What this table holds is the formation energy, volume per atom and density of 14 crystals that contain carbon. None of it is measured: every value comes from PBEsol calculations run in GPAW 26.7.0.

```
crystal      structure  formation energy (eV/atom)  volume per atom (Å³)  density (g/cm³)
Ta4Nb2CN2           P1                      -0.943                13.268           13.206
Si4Ge2SnC         P3m1                       0.319                19.665            4.099
Si5Ge2C3          P3m1                       0.122                13.560            3.940
ZrGeSnC           Pmm2                       0.309                20.506            5.963
GePb6C5             R3                       1.327                20.046            9.498
Hf3Nb3Al2C4       P3m1                      -0.735                14.076            9.007
GeSn6C              Cm                       0.381                27.636            5.985
Si5Ge3SnC3          Cm                       0.291                16.070            4.418
ScRh6C2S2           Pm                      -0.202                13.161            8.609
TiTaC2            Imma                      -0.846                10.488           10.008
LiCdC12         P6/mmm                       0.040                12.052            2.593
TaV2C2        P6_3/mmc                      -0.414                11.353            8.976
HfGe3Pb5C3        P3m1                       0.956                22.122            9.185
Si3Ge2C3          Fmm2                       0.299                13.229            4.166
```

There is a tendency here: where the formation energy is higher, the volume per atom is usually larger too. Compare LiCdC12 with Ta4Nb2CN2. The formation energy is higher for LiCdC12 (0.040 eV/atom against -0.943 eV/atom), but the volume per atom of LiCdC12 is smaller (12.052 Å³ against 13.268 Å³). We see the same kind of exception again with Si3Ge2C3 and Hf3Nb3Al2C4. Here Si3Ge2C3 has the higher formation energy, 0.299 eV/atom against -0.735 eV/atom for Hf3Nb3Al2C4, so you might expect its volume per atom to follow, but the volume per atom of Si3Ge2C3 is smaller, at 13.229 Å³ compared with 14.076 Å³.